Band gaps of crystals of four elements

Here are calculated band gaps for 11 crystals of four elements. The calculations were done with PBE0@PBE in GPAW 26.7.0. All structures come from an earlier relaxation with PBEsol. The mean atomic mass needs no calculation and follows directly from each formula.

```
crystal,structure,band gap (eV),mean atomic mass (u)
Cs2Pb2BrCl5,Cmmm,3.29,93.74
Bi2SCl2O,P-4m2,2.95,89.49
CsRbPdC2,P3m1,3.35,69.76
Cs2GeSnCl6,P4/m,1.88,66.99
ZrHfSO3,Pmm2,3.55,58.30
Ba2Zr6BCl17,I4/m,2.38,55.21
BaCa2Sn3O9,P4/mmm,3.81,47.84
Sr2YTaF12,C222,7.94,42.07
K3TaNb2O9,Cm,4.55,41.87
HfSiCO6,P1,7.51,34.95
SrLi2Nb2O7,I4/mmm,4.21,33.28
```

Of all entries, Sr2YTaF12 has the largest band gap, at 7.94 eV, and Cs2GeSnCl6 has the smallest, at 1.88 eV. I see a general tendency for a larger band gap to go with a lower mean atomic mass.

One exception is Cs2Pb2BrCl5: its band gap is larger than that of Cs2GeSnCl6 (3.29 eV against 1.88 eV), yet its mean atomic mass is higher (93.74 u against 66.99 u). CsRbPdC2 and Ba2Zr6BCl17 likewise do not fit. Of the two, CsRbPdC2 has the larger band gap, 3.35 eV as opposed to 2.38 eV, yet I get a mean atomic mass of 69.76 u for CsRbPdC2, which is higher than the 55.21 u of Ba2Zr6BCl17. Mean band gap: 2.62 eV for the 4 crystals that contain chlorine, 4.99 eV for all others.